# The Fermi velocity and maximum atomic spin moment of crystals of space group R-3m

The Fermi velocity and maximum atomic spin moment of 9 crystals of space group R-3m are listed below. They were computed with Quantum ESPRESSO 7.5, using LDA. Before these calculations, the structures were relaxed with PBE. The mean atomic mass depends only on the formula, not on the calculations.

| crystal | mean atomic mass (u) | mean Fermi velocity (×10⁵ m/s) | max. spin moment of an atom (μB) |
|---|---|---|---|
| MnCuSe2 | 69.11 | 6.112 | 3.812 |
| MnCuTe2 | 93.42 | 5.921 | 3.860 |
| MnCuS2 | 45.65 | 4.757 | 3.666 |
| FePd | 81.13 | 3.636 | 2.932 |
| Co2RhIr | 103.25 | 3.415 | 1.712 |
| FeNi | 57.27 | 3.412 | 2.522 |
| Co2PtRh | 103.96 | 3.259 | 1.955 |
| CrMoC2 | 42.99 | 3.105 | 1.342 |
| FeCo | 57.39 | 2.770 | 2.495 |

In most cases, a larger maximum atomic spin moment goes with a higher Fermi velocity. FeCo and Co2RhIr go against this tendency. The maximum atomic spin moment of FeCo is larger, 2.495 μB against 1.712 μB. Yet its Fermi velocity is lower, 2.770 ×10⁵ m/s against 3.415 ×10⁵ m/s. The 3 crystals that contain manganese have a mean maximum atomic spin moment of 3.779 μB. For the others, the mean is 2.160 μB. Along MnCuS2 3.666 μB, MnCuSe2 3.812 μB, MnCuTe2 3.860 μB, one element is replaced by the next one down its group. Each step raises the maximum atomic spin moment.